The table below lists 10 crystals of space group R3m with their Young's modulus, bulk modulus and mean nearest-neighbour distance, all calculated with Stillinger-Weber in LAMMPS 22 Jul 2025.

```
crystal      Young's modulus (GPa)  bulk modulus (GPa)  mean nearest-neighbour distance (Å)
Zn4TeSeS2                       96                98.1                                 2.42
Zn4HgS5                         65                80.0                                 2.35
Zn3Hg2Se3S2                     70                68.0                                 2.46
Zn6CdTe4Se3                     67                63.5                                 2.55
ZnCd3Te3S                       60                49.7                                 2.57
Zn2Cd3Te5                       53                47.5                                 2.71
Cd2TeSe                         62                47.4                                 2.67
ZnHg6Te6Se                      43                46.2                                 2.73
Cd5Te4Se                        56                44.6                                 2.74
CdHg4Te5                        41                42.4                                 2.80
```

On the whole, the bulk modulus goes down as the mean nearest-neighbour distance goes up: where the mean nearest-neighbour distance is larger, the bulk modulus is mostly lower. The trend does not hold for Zn4TeSeS2 and Zn4HgS5. The mean nearest-neighbour distance is 2.42 Å for Zn4TeSeS2 and 2.35 Å for Zn4HgS5, while the bulk modulus is 98.1 GPa for Zn4TeSeS2, which is higher than the 80.0 GPa of Zn4HgS5. The 4 crystals that contain sulfur have a mean bulk modulus of 74.0 GPa, compared with 48.6 GPa for the others. The highest bulk modulus in the table belongs to Zn4TeSeS2 (98.1 GPa), and the lowest to CdHg4Te5 (42.4 GPa).